Formation energy, lattice parameter a and density of crystals of space group I4mm that contain silicon

What follows is a table of formation energy, lattice parameter a and density for 9 crystals of space group I4mm that contain silicon, computed with SevenNet-0 in SevenNet.

```
crystal,formation energy (eV/atom),a (Å),density (g/cm³)
LaRhSi3,-0.8534,4.28,5.94
VSiGe,-0.2584,3.20,6.11
ScIrSi3,-0.6854,3.98,6.61
NiIrRuSi6,-0.4411,3.81,6.63
LaNi2SiGe,-0.7644,4.16,7.02
LaIrSi3,-0.8639,4.30,7.51
Ni3IrSi2Ge2,-0.3673,4.61,9.02
TaSiGe,-0.2126,3.35,9.81
WSiGe,-0.2011,3.28,10.86
```

Crystals with a larger lattice parameter a mostly have a lower formation energy, though not in every case. An exception shows up with Ni3IrSi2Ge2, whose lattice parameter a of 4.61 Å is larger than that of LaNi2SiGe (4.16 Å). Its formation energy, -0.3673 eV/atom, is nonetheless higher than the -0.7644 eV/atom of LaNi2SiGe. Of all entries, Ni3IrSi2Ge2 shows the largest lattice parameter a, 4.61 Å, and VSiGe the smallest, 3.20 Å.